The defect formation energy and maximum gap near the Fermi level of 11 phosphorus vacancies were calculated with PBEsol in VASP and are gathered in the table that follows.

| crystal | crystal structure | defect | defect formation energy (eV) | max. gap near the Fermi level (eV) |
|---|---|---|---|---|
| Ti3Ag2P6TeO24 | R3 | P vacancy (site 2 of 2), cell of 35 atoms | 12.582 | 1.303 |
| Al3Ga2P5 | Cm | P vacancy (site 4 of 5), cell of 29 atoms | 3.969 | 1.028 |
| AlGa2P3 | I-4m2 | P vacancy (next to 2 Al and 2 Ga), cell of 29 atoms | 3.781 | 0.901 |
| Ga5InP6 | Cm | P vacancy (site 4 of 4), cell of 35 atoms | 3.519 | 0.575 |
| GaIn2P3 | Imm2 | P vacancy (next to 2 Ga and 2 In), cell of 29 atoms | 2.903 | 0.851 |
| In5AsP4 | Cm | P vacancy (site 2 of 4), cell of 29 atoms | 2.557 | 0.595 |
| GaP | R-3m | P vacancy, cell of 27 atoms | 2.551 | 0.479 |
| Na3P | P6_3/mmc | P vacancy, cell of 23 atoms | 2.468 | 0.739 |
| Si2P2S | Cmc2_1 | P vacancy, cell of 29 atoms | 2.424 | 0.552 |
| GaIn3P4 | Cm | P vacancy (site 2 of 4), cell of 31 atoms | 2.371 | 0.802 |
| Al2InP3 | P3m1 | P vacancy (next to 1 Al and 3 In), −2.4% biaxial strain in the (0001) plane, cell of 23 atoms | 1.764 | 0.424 |

The maximum gap near the Fermi level ranges from 0.424 eV for the P vacancy in Al2InP3 to 1.303 eV for the P vacancy in Ti3Ag2P6TeO24. There is a broad tendency for the maximum gap near the Fermi level to follow the defect formation energy, so that a higher defect formation energy mostly comes with a larger maximum gap near the Fermi level. Not every pair follows it, however. For the P vacancy in Ga5InP6 the defect formation energy is 3.519 eV and for the P vacancy in GaIn3P4 it is 2.371 eV, so the P vacancy in Ga5InP6 has the higher defect formation energy, but its maximum gap near the Fermi level of 0.575 eV is smaller than the 0.802 eV found for the P vacancy in GaIn3P4.

The energies listed are for neutral defects, with atoms exchanged against the pure elements.